## Mean nearest-neighbour distance, surface energy and work function for a set of films with (111) faces

In the table below are the mean nearest-neighbour distance, surface energy and work function of 14 films with (111) faces. These values were not taken from elsewhere but calculated by us with PBE in VASP 6.6.1.

| crystal | crystal structure | film | mean nearest-neighbour distance (Å) | surface energy (J/m²) | work function (eV) |
|---|---|---|---|---|---|
| LiZn(111) | Fd-3m | 3.6 Å | 2.5712 | 0.6 | 2.92 |
| Mo(111) | bcc | 5.5 Å | 2.5257 | 3.1 | 3.98 |
| MgCd3(111) | Cu3Au type | 5.1 Å | 3.1412 | 0.4 | 4.01 |
| PtSn2(111) | fluorite | 11.3 Å | 2.7885 | 0.5 | 4.12 |
| Sn(111) | fcc | 11.2 Å | 3.3311 | 0.3 | 4.13 |
| W(111) | bcc | 3.6 Å | 2.4816 | 3.5 | 4.25 |
| NiSi2(111) | fluorite | 6.3 Å | 2.3276 | 1.0 | 4.56 |
| NiAg3(111) | Cu3Au type | 6.9 Å | 2.7598 | 0.9 | 4.60 |
| Fe3Pd(111) | Cu3Au type | 6.5 Å | 2.5814 | 1.8 | 4.69 |
| MgTe2(111) | Pa-3 | 8.2 Å | 2.8079 | 0.5 | 4.78 |
| FePd3(111) | Cu3Au type | 4.5 Å | 2.5816 | 1.4 | 5.00 |
| Co(111) | fcc | 10.2 Å | 2.4470 | 2.1 | 5.00 |
| CoPd3(111) | Cu3Au type | 4.5 Å | 2.5790 | 1.4 | 5.11 |
| Rh(111) | fcc | 11.1 Å | 2.6812 | 2.0 | 5.18 |

The highest surface energy in the table belongs to W(111) (3.5 J/m²), and the lowest to Sn(111) (0.3 J/m²). Looking across the table, the mean nearest-neighbour distance and the surface energy mostly move in opposite directions, so that a larger mean nearest-neighbour distance usually comes with a lower surface energy.

The comparison between Rh(111) and LiZn(111) runs the other way. Although the mean nearest-neighbour distance of Rh(111) is larger, at 2.6812 Å against 2.5712 Å, its surface energy is higher, at 2.0 J/m² against 0.6 J/m². W(111) and Co(111) have almost the same mean nearest-neighbour distance (2.4816 Å and 2.4470 Å), yet their surface energy differs clearly, at 3.5 J/m² and 2.1 J/m².